This section collects the band gap and effective electron mass of 6 sheets that contain selenium. Every value was obtained from r2SCAN+rVV10 calculations carried out in VASP 6.6.1. The crystal structures were not relaxed with the method used for the properties but, in a preceding step, with PBEsol.

| crystal | band gap (eV) | electron mass (mₑ) |
|---|---|---|
| GaSe | 2.61 | 0.2 |
| GaInSe2 | 2.15 | 0.2 |
| B6SeC3S2 | 1.52 | 0.5 |
| B6Se2C3S | 1.22 | 0.5 |
| BiSbSe3 | 0.86 | 0.1 |
| B2SeC | 0.81 | 0.4 |

The 3 crystals that contain boron have a mean effective electron mass of 0.5 mₑ, while the mean for the remaining crystals is 0.2 mₑ. Within this set, the effective electron mass of a crystal gives little indication of its band gap.